Table of calculated elastic constant C11, transverse speed of sound and maximum zone-centre phonon frequency without LO shift for crystals of two elements

The elastic constant C11, transverse speed of sound and maximum zone-centre phonon frequency without LO shift reported here for 8 crystals of two elements are calculated values. They were obtained with UPET 0.3.1, using PET-OMAD-S.

| crystal | structure | C11 (GPa) | transverse speed of sound (km/s) | max. phonon at Γ, no LO shift (cm⁻¹) |
|---|---|---|---|---|
| BeNi | CsCl type | 236.61 | 3.6 | 495 |
| TaSi2 | I4/mmm | 238.86 | 3.4 | 334 |
| AgMo3 | Cu3Au type | 283.02 | 2.7 | 237 |
| K2Pt | antifluorite | 31.46 | 1.8 | 118 |
| MgW2 | cubic Laves | 266.05 | 2.6 | 251 |
| RhRe | P4/mmm | 640.72 | 3.3 | 139 |
| Zn3Au | Cu3Au type | 141.06 | 1.4 | 185 |
| TiC | zinc blende | 208.41 | 3.6 | 570 |

The transverse speeds of sound and maximum zone-centre phonon frequencies without LO shift in the table are broadly correlated: crystals with a higher transverse speed of sound mostly show a higher maximum zone-centre phonon frequency without LO shift. One deviation from the trend is found when RhRe is compared with MgW2: with a higher transverse speed of sound (3.3 km/s against 2.6 km/s), RhRe nevertheless has a maximum zone-centre phonon frequency without LO shift that is lower (139 cm⁻¹ against 251 cm⁻¹).